# Calculated net spin moment per atom and mean nearest-neighbour distance of crystals that contain chlorine

For this exercise, the net spin moment per atom and mean nearest-neighbour distance of 10 crystals that contain chlorine were calculated with rev-vdW-DF2, using VASP, and collected in the table below.

| crystal | net moment per atom (μB) | mean nearest-neighbour distance (Å) |
|---|---|---|
| CuH4Cl2O2 (Pmna) | 0.111 | 1.348 |
| VClO (P2/c) | 0.000 | 2.074 |
| Sr2FeClO3 (P4/nmm) | 0.603 | 2.257 |
| CrCoCl6 (R3) | 0.375 | 2.262 |
| CrCl3 (P3_212) | 0.750 | 2.340 |
| CrPCl (P3m1) | 0.667 | 2.354 |
| CrGaS2Cl2 (Pmm2) | 0.500 | 2.389 |
| ScFeCl6 (R3) | 0.625 | 2.408 |
| TiCl3 (R-3) | 0.250 | 2.413 |
| VInP2Cl2 (Pm) | 0.333 | 2.438 |

Of all entries, VInP2Cl2 had the largest mean nearest-neighbour distance (2.438 Å) and CuH4Cl2O2 the smallest mean nearest-neighbour distance (1.348 Å). In this table, the net spin moment per atom and the mean nearest-neighbour distance showed no clear relation to each other.